### Exercise: electron affinity, ionisation energy and band gap for films that contain oxygen

The electron affinity, ionisation energy and band gap of 7 films that contain oxygen were calculated with BEEF-vdW. The program was VASP 6.6.1. The results are in the table. All structures were first relaxed. This was done with HSE06.

```
crystal           crystal structure   film  electron affinity (eV)  ionisation energy (eV)  band gap (eV)
LaZnPO(100)                  P4/nmm  8.0 Å                    2.81                     4.1           1.33
Ba3MoO6(010)                   C2/m  6.0 Å                    2.55                     4.6           2.02
LaBiTeO2(100)                  I4mm  4.0 Å                    3.09                     4.6           1.56
AlCuO2(10-10)              P6_3/mmc  4.9 Å                    3.58                     5.0           1.46
La2MgHfO6(11-20)                R-3  8.6 Å                    2.57                     6.0           3.46
SnO2(110)                      Pbcn  7.3 Å                    6.00                     7.6           1.58
RbReO4(001)                  I4_1/a  6.5 Å                    3.27                     7.8           4.52
```

As a rule, the ionisation energy is higher in the crystals whose band gap is larger. The rule is not strict. Compare Ba3MoO6(010) and AlCuO2(10-10). The band gap is larger for Ba3MoO6(010), 2.02 eV against 1.46 eV. Still, the ionisation energy of Ba3MoO6(010) is lower, 4.6 eV against 5.0 eV.